Crystals of space group P6_3/mmc compared by mean nearest-neighbour distance and density

This table holds calculated values of mean nearest-neighbour distance and density for 11 crystals of space group P6_3/mmc. The calculations used vdW-DF-C09 and were run in SIESTA 5.4.2. No calculation was needed for the mean atomic mass, which follows from the formula.

```
crystal  mean nearest-neighbour distance (Å)  density (g/cm³)  mean atomic mass (u)
InAu2                                  2.792             14.9                   170
TaTe2                                  2.807              9.1                   145
WTe2                                   2.746              9.7                   146
Ti2Ga                                  2.630              5.8                    55
Ge                                     2.483              5.1                    73
Y2In                                   3.159              5.9                    98
Li3Bi                                  2.777              4.5                    57
Si                                     2.371              2.3                    28
LiGaO2                                 1.846              4.1                    27
NbSe2                                  2.611              6.3                    84
TaSe2                                  2.609              8.6                   113
```

In most pairs of crystals, the one with the higher mean atomic mass also has the larger mean nearest-neighbour distance. TaSe2 and Li3Bi go against this tendency. TaSe2 has the higher mean atomic mass (113 u against 57 u), yet its mean nearest-neighbour distance, 2.609 Å, is smaller than that of Li3Bi, 2.777 Å. WTe2 and Y2In do not follow the tendency either. WTe2 reaches the higher mean atomic mass of the two (146 u against 98 u), yet its mean nearest-neighbour distance (2.746 Å) is smaller than that of Y2In (3.159 Å).